# Table of minimum optical phonon frequency and volume per atom for crystals that contain arsenic

The table holds calculated minimum optical phonon frequency and volume per atom. It covers 11 crystals that contain arsenic. The method is PBE, and the program is Quantum ESPRESSO. The mean atomic mass follows directly from the formula of each crystal.

```
crystal	structure	mean atomic mass (u)	min. optical phonon at Γ (cm⁻¹)	volume per atom (Å³)
In3SbAsP	P3m1	95.35	31.67	30.673
AlInBiAs	Pmm2	106.43	40.13	31.108
Si3As4	I-43d	54.85	59.95	21.706
Al4SbAsP2	Pmm2	45.82	71.85	23.586
GaAlAs2	P-4m2	61.64	85.20	23.635
Na3As	Fm-3m	35.97	86.19	23.106
YAsO4	I4_1/amd	37.97	91.83	13.636
KMgAs	P4/nmm	46.11	96.74	27.423
AlBAs2	P-4m2	46.91	123.36	18.551
TaAs	WC type	127.94	237.47	17.627
NbAs	WC type	83.91	250.53	17.763
```

The minimum optical phonon frequency ranges from 31.67 cm⁻¹ for In3SbAsP to 250.53 cm⁻¹ for NbAs. Crystals with a higher minimum optical phonon frequency mostly have a smaller volume per atom. KMgAs and Si3As4 are one exception to this. The minimum optical phonon frequency of KMgAs is higher (96.74 cm⁻¹ against 59.95 cm⁻¹). Its volume per atom is larger (27.423 Å³ against 21.706 Å³). A further case runs against the tendency. For AlBAs2, the minimum optical phonon frequency is 123.36 cm⁻¹, and for YAsO4 it is 91.83 cm⁻¹. The volume per atom of AlBAs2 is larger, at 18.551 Å³ compared to 13.636 Å³ for YAsO4.